# Calculated minimum direct gaps for crystals of three elements

In this experiment 8 crystals of three elements were calculated with HSE06@PBE in GPAW, and their minimum direct gaps are set out below. Before these calculations, all structures were relaxed with PBEsol. Unlike the other quantities, the mean atomic mass requires no calculation beyond the formula.

<table>
<tr><th>crystal</th><th>mean atomic mass (u)</th><th>minimum direct gap (eV)</th></tr>
<tr><td>Ag3SbS3 (R3c)</td><td>77.4</td><td>1.8</td></tr>
<tr><td>Rb2PtCl6 (Fm-3m)</td><td>64.3</td><td>3.3</td></tr>
<tr><td>MgZnSe2 (Cm)</td><td>61.9</td><td>2.8</td></tr>
<tr><td>Zn2SO (Cm)</td><td>44.7</td><td>2.7</td></tr>
<tr><td>CaPbF4 (P2_1/m)</td><td>53.9</td><td>6.5</td></tr>
<tr><td>BaSnTe2 (R-3m)</td><td>127.8</td><td>1.7</td></tr>
<tr><td>NaLuC4 (Cm)</td><td>41.0</td><td>4.2</td></tr>
<tr><td>Ca6SnO8 (Fm-3m)</td><td>32.5</td><td>5.0</td></tr>
</table>

- The minimum direct gap and the mean atomic mass broadly run against each other: crystals whose minimum direct gap is larger mostly have a lower mean atomic mass.
- An exception is Rb2PtCl6: its minimum direct gap is larger than that of Zn2SO (3.3 eV against 2.7 eV), yet its mean atomic mass is higher (64.3 u against 44.7 u).
- CaPbF4 and NaLuC4 likewise depart from the tendency. With 6.5 eV against 4.2 eV, CaPbF4 has the larger minimum direct gap, but its mean atomic mass (53.9 u) is higher than that of NaLuC4 (41.0 u).
- No crystal in the table exceeds CaPbF4 in minimum direct gap (6.5 eV), and none falls below BaSnTe2 (1.7 eV).